## Calculated effective electron mass and band gap for crystals that contain sodium

This table lists the effective electron mass and band gap of 11 crystals that contain sodium. The values were calculated with r2SCAN in GPAW.

| crystal | structure | electron mass (mₑ) | band gap (eV) |
|---|---|---|---|
| CsRbNaYCl6 | F-43m | 1.51 | 5.65 |
| KNa2CuO2 | I4mm | 0.76 | 2.02 |
| BaNaF3 | cubic perovskite | 0.64 | 6.79 |
| NaBF4 | Cmcm | 0.63 | 9.07 |
| Na3AlF6 | Fm-3m | 0.58 | 6.99 |
| NaGaF4 | Cmcm | 0.55 | 5.83 |
| Na3AlP2 | Ibam | 0.49 | 1.88 |
| Na2HgS2 | I4/mmm | 0.37 | 1.95 |
| Cs5NaSe3 | P-62m | 0.35 | 1.59 |
| NaInO2 | P6_3/mmc | 0.27 | 1.34 |
| NaAgSe | P4/mmm | 0.11 | 0.40 |

Most crystals with a larger effective electron mass also show a larger band gap. This does not have to hold for every pair. The trend does not hold for CsRbNaYCl6 and NaBF4. CsRbNaYCl6 has an effective electron mass of 1.51 mₑ, while NaBF4 has 0.63 mₑ. However, CsRbNaYCl6 has a band gap of 5.65 eV, which is smaller than the 9.07 eV of NaBF4. The largest band gap in the table belongs to NaBF4 (9.07 eV). The smallest band gap belongs to NaAgSe (0.40 eV).